The table lists the density of states near the Fermi level and formation energy of 8 crystals of space group R-3m, as calculated at the PBE level with SIESTA. The mean atomic mass is not a result of the calculations but follows directly from the chemical formula.

```
crystal     DOS within 0.2 eV of the Fermi level (states/eV per atom)  formation energy (eV/atom)  mean atomic mass (u)
Ti5Al2C3                                                         0.32                      -0.810                    33
Al4CoCu                                                          0.48                      -0.239                    38
Zr4C3N                                                           0.16                      -1.254                    52
AlCu2Ru                                                          0.61                      -0.170                    64
Cu5Ir                                                            0.58                       0.451                    85
Ni3Pt                                                            1.64                       0.025                    93
La2AgAu4Sn                                                       0.39                      -0.626                   162
SnPb                                                             0.54                       0.048                   163
```

A tendency is observed for the density of states near the Fermi level to be higher where the formation energy is higher. Cu5Ir goes against this: its formation energy is higher than that of Ni3Pt (0.451 eV/atom against 0.025 eV/atom), yet its density of states near the Fermi level is lower (0.58 states/eV per atom against 1.64 states/eV per atom).